**Calculated band gaps for crystals that contain sulfur**

For 10 crystals that contain sulfur we have calculated the band gaps with PBEsol0, using PySCF 2.15.1, and the results are collected in the following table. Before these calculations were made, the crystal structures had been relaxed with a different method, PBE+D3(BJ). The mean atomic mass in the table is not a result of the calculations but follows directly from the formula.

| crystal | structure | band gap (eV) | mean atomic mass (u) |
|---|---|---|---|
| In4TeSeS2 | P3m1 | 1.080 | 91 |
| In4Se3S | P3m1 | 1.705 | 91 |
| W2SeS3 | P3m1 | 1.953 | 90 |
| HfS2 | CdI2 type | 2.310 | 81 |
| SnSeS | P3m1 | 2.032 | 77 |
| InS | P6_3/mmc | 2.116 | 73 |
| Ga4Se3S | P3m1 | 2.258 | 68 |
| WMoS4 | P-6m2 | 2.012 | 68 |
| SnS2 | CdI2 type | 2.591 | 61 |
| Al4Se3S | P3m1 | 2.390 | 47 |

The table suggests that the mean atomic mass generally runs against the band gap: crystals whose band gap is larger mostly have a mean atomic mass that is lower. Looking closely, HfS2 and WMoS4 do not fit the pattern. The band gap is 2.310 eV for HfS2 and 2.012 eV for WMoS4, while the mean atomic mass is 81 u for HfS2 and 68 u for WMoS4, so the mean atomic mass of HfS2 is higher. The 3 crystals that contain indium have a mean band gap of 1.634 eV, while the remaining ones average 2.221 eV.